Crystals of two elements: computed density and volume per atom

Calculations with PBE in VASP were carried out for 8 crystals of two elements, and the resulting density and volume per atom are collected in the table. No calculation is needed for the mean atomic mass, which is fixed by the formula of each crystal.

| crystal | structure | density (g/cm³) | volume per atom (Å³) | mean atomic mass (u) |
|---|---|---|---|---|
| Al2Si | Cmmm | 2.48 | 18.35 | 27.35 |
| AlN | CsCl type | 3.82 | 8.90 | 20.49 |
| RuSi5 | F-43m | 4.62 | 14.46 | 40.25 |
| Zr4Ag | F-43m | 5.82 | 26.99 | 94.55 |
| As3Se | P6_3/mmc | 6.02 | 20.93 | 75.93 |
| YZn2 | cubic Laves | 6.29 | 19.34 | 73.22 |
| BeMo | rock salt | 7.10 | 12.27 | 52.48 |
| TlGe | P4/nmm | 8.14 | 28.26 | 138.50 |

Of all entries, TlGe has the largest volume per atom, at 28.26 Å³, while AlN has the smallest volume per atom, at 8.90 Å³. Mean atomic mass and volume per atom follow each other loosely: the crystals with a higher mean atomic mass are mostly those with a larger volume per atom. A counterexample is given by BeMo and Al2Si. Although BeMo has the higher mean atomic mass (52.48 u against 27.35 u), a smaller volume per atom is obtained for it (12.27 Å³ against 18.35 Å³). Volumes calculated with PBE tend to be slightly too large, so the densities come out slightly too low.